# Density, formation energy and volume per atom of crystals of space group P-3m1

The table lists 6 crystals of space group P-3m1 with their density, formation energy and volume per atom. We calculate all values with r2SCAN in the unnamed code.

| crystal | density (g/cm³) | formation energy (eV/atom) | volume per atom (Å³) |
|---|---|---|---|
| WMo2S9 | 3.6 | -0.062 | 25.364 |
| WMo2Se9 | 5.1 | 0.160 | 29.766 |
| WMo2O9 | 5.3 | -2.057 | 13.630 |
| Zr2SiN3 | 6.6 | -1.146 | 10.574 |
| Au5PdSn6 | 11.1 | -0.196 | 22.402 |
| TaWC2 | 14.6 | -0.130 | 11.068 |

The volume per atom and the formation energy tend to rise together. A larger volume per atom usually goes with a higher formation energy. Zr2SiN3 has a volume per atom of 10.574 Å³ and a formation energy of -1.146 eV/atom. WMo2O9 has a larger volume per atom, 13.630 Å³. Its formation energy, -2.057 eV/atom, is nonetheless lower. This pair goes against the trend.

Go down the group in the series WMo2O9 -2.057 eV/atom, WMo2S9 -0.062 eV/atom, WMo2Se9 0.160 eV/atom. The formation energy goes up step by step. At the top of the formation energy scale stands WMo2Se9, with 0.160 eV/atom. At the bottom stands WMo2O9, with -2.057 eV/atom.